# Computed effective electron mass and minimum direct gap for crystals that contain phosphorus

Below are effective electron mass and minimum direct gap of 12 crystals that contain phosphorus, calculated with LDA using Quantum ESPRESSO. All structures had been relaxed with PBE before these runs. Mean atomic mass comes straight from the formula, not from the calculations.

```
crystal,mean atomic mass (u),electron mass (mₑ),minimum direct gap (eV)
Al4As3PO16 (I-4),25.82,0.635,4.27
BP (wurtzite),20.89,0.346,2.71
Al2AsP (R3m),39.96,0.320,1.95
Al4As3P (P3m1),45.46,0.328,1.56
Al4AsP3 (Amm2),34.47,0.305,1.35
Al3AsP2 (Pmm2),36.30,0.302,1.34
AlGa2As2P (I-4m2),57.87,0.057,0.87
Al3BP2N2 (Pm),22.71,0.360,0.67
Al3GaP2N2 (Pm),30.08,0.229,0.67
B3P2N (P3m1),18.06,0.414,0.64
Ga5As2P3 (R3m),59.14,0.047,0.59
AlIn2AsP2 (P3m1),65.58,0.048,0.58
```

- Al4As3PO16 tops the table in effective electron mass with 0.635 mₑ, while Ga5As2P3 sits at the bottom with 0.047 mₑ.
- A higher mean atomic mass usually goes with a smaller effective electron mass.
- An exception: Al4As3P has a higher mean atomic mass than Al3GaP2N2 (45.46 u, 30.08 u), and still its effective electron mass is larger (0.328 mₑ, 0.229 mₑ).
- Al4As3PO16 and BP also break the trend: Al4As3PO16 has the higher mean atomic mass (25.82 u against 20.89 u), yet its effective electron mass is larger (0.635 mₑ against 0.346 mₑ).
- The 3 crystals that contain gallium have a mean effective electron mass of 0.111 mₑ, the others 0.340 mₑ.